# Calculated minimum direct gap and density for crystals that contain germanium

The table below lists the minimum direct gap and density of 11 crystals that contain germanium, calculated with LDA in GPAW 26.7.0.

```
crystal                minimum direct gap (eV)  density (g/cm³)
ScAuGe (half-Heusler)                     1.05              9.0
HfGeO4 (I4_1/a)                           4.30              8.7
HfGeO3 (R3m)                              3.55              7.3
SiGe2C3 (P3m1)                            2.20              5.1
SiGe5 (I-4m2)                             0.44              5.0
BaAlGeH (P3m1)                            1.21              4.9
SiGe (Imm2)                               0.35              4.0
Si2Ge (P3m1)                              1.01              3.5
LiAlGeO4 (I-4)                            4.32              3.4
SiGeO4 (I-4)                              4.81              3.1
Si7Ge (Amm2)                              0.51              2.8
```

The density and the minimum direct gap show no clear relation in this table. The density is highest for ScAuGe and lowest for Si7Ge, at 9.0 g/cm³ and 2.8 g/cm³ respectively.

It is known that LDA usually underestimates volumes slightly. The densities are then slightly too high.